**Table of density and mean nearest-neighbour distance for crystals that contain hafnium**

For 10 crystals that contain hafnium, the density and mean nearest-neighbour distance were calculated with PBEsol, using VASP, and are listed below. The calculations do not determine the mean atomic mass, which the formula gives.

```json
[
  {"crystal": "Ca2HfSnO6", "structure": "I4/m", "density (g/cm³)": 6.21, "mean atomic mass (u)": 47, "mean nearest-neighbour distance (Å)": 2.1261},
  {"crystal": "SrHfSb2", "structure": "R-3m", "density (g/cm³)": 7.33, "mean atomic mass (u)": 127, "mean nearest-neighbour distance (Å)": 2.9962},
  {"crystal": "HfTi7N8", "structure": "P2/m", "density (g/cm³)": 6.77, "mean atomic mass (u)": 39, "mean nearest-neighbour distance (Å)": 2.1029},
  {"crystal": "HfMo2CN2", "structure": "P3m1", "density (g/cm³)": 10.79, "mean atomic mass (u)": 68, "mean nearest-neighbour distance (Å)": 2.1552},
  {"crystal": "Hf4TiCrC2N4", "structure": "Amm2", "density (g/cm³)": 11.27, "mean atomic mass (u)": 74, "mean nearest-neighbour distance (Å)": 2.1367},
  {"crystal": "ZrHf3Nb2C3N3", "structure": "Pm", "density (g/cm³)": 10.71, "mean atomic mass (u)": 74, "mean nearest-neighbour distance (Å)": 2.2242},
  {"crystal": "Sr3HfTiSnO9", "structure": "Amm2", "density (g/cm³)": 6.39, "mean atomic mass (u)": 50, "mean nearest-neighbour distance (Å)": 2.1206},
  {"crystal": "ZrHf4W3C8", "structure": "Cm", "density (g/cm³)": 13.18, "mean atomic mass (u)": 91, "mean nearest-neighbour distance (Å)": 2.2099},
  {"crystal": "Hf5Nb3C8", "structure": "P4/mmm", "density (g/cm³)": 11.21, "mean atomic mass (u)": 79, "mean nearest-neighbour distance (Å)": 2.2449},
  {"crystal": "HfTi2NbO8", "structure": "Cm", "density (g/cm³)": 5.29, "mean atomic mass (u)": 41, "mean nearest-neighbour distance (Å)": 1.9025}
]
```

ZrHf4W3C8 shows the highest density in the table, 13.18 g/cm³. The lowest density, 5.29 g/cm³, belongs to HfTi2NbO8. Ordering the crystals by density shows that the mean atomic mass is generally higher where the density is higher.

Compared with SrHfSb2, Hf4TiCrC2N4 has a higher density (11.27 g/cm³ against 7.33 g/cm³) but a mean atomic mass that is lower (74 u against 127 u). This pair runs against the tendency. The lower density of SrHfSb2 comes from its larger volume per atom: 28.873 Å³, compared with 10.972 Å³ for Hf4TiCrC2N4. This outweighs the heavier atoms of SrHfSb2. Splitting the table gives 5 crystals that contain carbon, with a mean density of 11.43 g/cm³. The other crystals average 6.40 g/cm³.